Calculated formation energy, shear modulus and lattice parameter a of crystals of space group P31m

The following table covers 9 crystals of space group P31m. The formation energy, shear modulus and lattice parameter a given there were calculated in UPET with PET-OMat-S+D3(BJ).

<table>
<tr><th>crystal</th><th>formation energy (eV/atom)</th><th>shear modulus (GPa)</th><th>a (Å)</th></tr>
<tr><td>Zr2TiZn3N6</td><td>-1.0084</td><td>67.72</td><td>5.5667</td></tr>
<tr><td>AlGa9In2N12</td><td>-0.5710</td><td>97.62</td><td>5.6235</td></tr>
<tr><td>GaIn2B3P3N3</td><td>-0.3120</td><td>85.71</td><td>5.7089</td></tr>
<tr><td>Al3Tl3SbAs2P3</td><td>-0.0521</td><td>27.69</td><td>7.2508</td></tr>
<tr><td>Zn6TeS5</td><td>-0.7673</td><td>29.15</td><td>6.7220</td></tr>
<tr><td>Al5GaIn6Se6S6</td><td>-0.6169</td><td>17.74</td><td>6.5850</td></tr>
<tr><td>Cd6TeS5</td><td>-0.6185</td><td>14.88</td><td>7.3169</td></tr>
<tr><td>Hg6TeS5</td><td>-0.1672</td><td>11.70</td><td>7.3744</td></tr>
<tr><td>AlGa3In2N6</td><td>-0.5487</td><td>87.12</td><td>5.7161</td></tr>
</table>

Of the crystals in the table, AlGa9In2N12 has the highest shear modulus, at 97.62 GPa, and Hg6TeS5 has the lowest shear modulus, at 11.70 GPa. There is a general tendency for the lattice parameter a to be smaller where the shear modulus is higher. For AlGa3In2N6 and Zr2TiZn3N6 the tendency is reversed. The shear modulus is 87.12 GPa for AlGa3In2N6 and 67.72 GPa for Zr2TiZn3N6, while the lattice parameter a is 5.7161 Å and 5.5667 Å, so that the lattice parameter a of AlGa3In2N6 is larger despite its higher shear modulus. The shear modulus decreases steadily down the group in the series Zn6TeS5 29.15 GPa, Cd6TeS5 14.88 GPa, Hg6TeS5 11.70 GPa. I should add that these calculations say nothing about whether every one of these crystals can be made. Some are known only on paper.